For this entry we calculated the distance to the site's neighbours and change in volume per atom of 11 point defects in crystals that contain oxygen, using SevenNet-l3i5 as implemented in SevenNet.

```
crystal    crystal structure                                            defect  mean distance to neighbours (Å)  change in volume (%)
WMoO6                   P4mm                        Nb-doped, cell of 32 atoms                             1.97                  1.26
MgZnO2                 I-42d  25% Li, +0.75% biaxial strain in the (001) plane                             2.01                 -0.96
InGaZnO4                 R3m                        Nb-doped, cell of 28 atoms                             2.12                  0.60
Mg2Zn3O5               I-4m2                                             20% F                             2.13                  4.48
CuO                 P4_2/mmc   6.25% Cl, +1% biaxial strain in the (001) plane                             2.19                  1.86
Zr3Hf2O10             I4/mmm                                              5% N                             2.20                  0.14
BaSrHf2O6               Imm2                                           4.17% F                             2.23                  0.47
Ta2O5                   Pmmn                                            25% Ce                             2.26                  8.83
SrHfO3                  Imma                                           16.7% F                             2.32                  3.06
ZnO                 wurtzite                        Cl-doped, cell of 36 atoms                             2.40                  3.35
SrO                rock salt                        Ca-doped, cell of 32 atoms                             2.53                 -1.21
```

Do not look for a trend between the change in volume per atom and the distance to the site's neighbours here, because the table does not show one. Of all the entries, Ta2O5 with 25% Ce has the largest change in volume per atom, at 8.83 %, and Ca-doped SrO has the smallest, at -1.21 %.